Here we look at 13 crystals of space group Pmm2. Their density and volume per atom were calculated with SevenNet-l3i5, using SevenNet 0.13.0, and are given in the table. Unlike the other columns, the mean atomic mass is taken from the formula and not from the calculations.

\begin{tabular}{lrrr}
\hline
crystal & density (g/cm³) & volume per atom (Å³) & mean atomic mass (u) \\
\hline
Si3GeO8 & 4.7 & 8.42 & 24 \\
WMoC2 & 11.9 & 10.56 & 76 \\
Sc2AlInN4 & 5.3 & 11.28 & 36 \\
Zr2HfMoN4 & 9.1 & 11.70 & 64 \\
CoNiPd2 & 10.3 & 13.28 & 83 \\
Sr2ScTaO6 & 6.0 & 13.71 & 50 \\
ZnCu6Bi & 9.4 & 14.52 & 82 \\
Ni4SbAs3 & 7.9 & 15.28 & 73 \\
Al4NiAg2Ir & 7.7 & 15.50 & 72 \\
TiTaNbRu3 & 11.0 & 15.78 & 104 \\
InCuAg2 & 9.3 & 17.52 & 99 \\
CoPdBiAs & 10.1 & 18.41 & 112 \\
Al5InAs6 & 3.9 & 24.58 & 58 \\
\hline
\end{tabular}

Of all the crystals in the table, WMoC2 has the highest density (11.9 g/cm³) and Al5InAs6 the lowest (3.9 g/cm³). When we compare the mean atomic mass with the density, we see that a higher mean atomic mass usually comes with a higher density. One case that goes against this is InCuAg2 compared with WMoC2. With a mean atomic mass of 99 u against 76 u, InCuAg2 has the higher mean atomic mass, but its density of 9.3 g/cm³ is lower than the 11.9 g/cm³ of WMoC2. The lower density of InCuAg2 comes from the extra space its atoms need. Its volume per atom is 17.52 Å³, while that of WMoC2 is 10.56 Å³. This outweighs the heavier atoms of InCuAg2. We split the table into the 3 crystals that contain aluminium and the others. The mean density is 5.6 g/cm³ for the first group and 9.0 g/cm³ for the second.